The following entries cover 11 crystals that contain aluminium. Their bulk modulus and estimated Vickers hardness are calculated values, obtained with SevenNet-l3i5 in SevenNet 0.13.0.

```
crystal	structure	bulk modulus (GPa)	estimated Vickers hardness (GPa)
AlBP2	R3m	101	7.5
Al3BAs2P2	Pmm2	76	6.4
Al5AsP4	R3m	83	5.9
Al2Ga3AsP4	Imm2	75	5.9
Al4AsP3	R3m	82	5.9
Al4AsP3	Amm2	82	5.8
Al2Ga2As3P	Fmm2	68	4.8
Al5InSb2As4	Pmm2	57	3.7
AlGa2InSb4	Cm	34	2.5
AlGa3In2Sb6	P3m1	32	2.3
AlIn4Sb5	Cm	38	2.0
```

A higher bulk modulus generally goes with a higher estimated Vickers hardness in this table, with some exceptions. The tendency does not hold for Al5AsP4 and Al3BAs2P2. With a bulk modulus of 83 GPa, Al5AsP4 exceeds Al3BAs2P2 (76 GPa), while its estimated Vickers hardness of 5.9 GPa is lower than the 6.4 GPa of Al3BAs2P2. A further exception is found in Al4AsP3 (Amm2) and Al2Ga3AsP4. Although the bulk modulus of Al4AsP3 (Amm2) is higher, at 82 GPa compared with 75 GPa, its estimated Vickers hardness (5.8 GPa) is lower than that of Al2Ga3AsP4 (5.9 GPa). The estimated Vickers hardness ranges from 2.0 GPa for AlIn4Sb5 to 7.5 GPa for AlBP2. The 4 crystals that contain indium have a mean estimated Vickers hardness of 2.6 GPa, against 6.0 GPa for the others.